## How crystals of four elements differ in net spin moment per atom and density of states near the Fermi level

For 6 crystals of four elements, the net spin moment per atom and density of states near the Fermi level shown below come from calculations with PBE, run in VASP 6.6.1.

| crystal | structure | net moment per atom (μB) | DOS within 0.2 eV of the Fermi level (states/eV per atom) |
|---|---|---|---|
| SrHfTi2O6 | R32 | 0.16 | 0.394 |
| SrMnNO2 | P4/mmm | 0.39 | 0.277 |
| CoNiPdPt | Pmmm | 0.88 | 1.429 |
| K2FeCuH6 | P4/mmm | 0.17 | 0.452 |
| Sr2FeOsO6 | P4/mmm | 0.53 | 0.437 |
| TiNbPb2O6 | P4/mmm | 0.01 | 0.254 |

- Where the net spin moment per atom is larger, the density of states near the Fermi level is mostly higher too.
- The tendency has exceptions, among them SrMnNO2 and SrHfTi2O6. Although the net spin moment per atom of SrMnNO2 is larger, at 0.39 μB against 0.16 μB, its density of states near the Fermi level is lower: 0.277 states/eV per atom against 0.394 states/eV per atom.
- CoNiPdPt tops the list for density of states near the Fermi level with 1.429 states/eV per atom, while TiNbPb2O6 comes last with 0.254 states/eV per atom.